For 10 crystals of space group P-4m2, the elastic constant C44, volume per atom, elastic constant C33 and elastic constant C13 were calculated with PBE+D3(BJ) in VASP, and the results are collected in the following table.

```
crystal  C44 (GPa)  volume per atom (Å³)  C33 (GPa)  C13 (GPa)
Al2SbAs         43                  25.8         93      47.00
Al2BiAs         37                  27.1         83      41.88
SiGeS4          12                  21.2         28      11.08
SiPbS4          11                  23.3         27      15.57
CuIBr            9                  28.1         25      16.37
CdHgI4           7                  40.3         15      10.62
MgHgI4           7                  39.8         15       9.76
ZnHgI4           6                  37.8         17      10.27
HgIBr            5                  36.6         15      12.15
HgICl            1                  34.0         14      14.35
```

Crystals with a higher elastic constant C33 tend to have a smaller volume per atom. The tendency does not hold for Al2SbAs and SiGeS4. Here Al2SbAs has the higher elastic constant C33 (93 GPa, against 28 GPa for SiGeS4), but its volume per atom, 25.8 Å³, is larger than the 21.2 Å³ found for SiGeS4. Another deviation is observed for Al2BiAs and SiPbS4. Of the two, the higher elastic constant C33 belongs to Al2BiAs, at 83 GPa against 27 GPa, whereas the volume per atom of Al2BiAs is larger, at 27.1 Å³ against 23.3 Å³. When the 5 crystals that contain mercury are taken separately, their volumes per atom average 37.7 Å³. The other crystals average 25.1 Å³.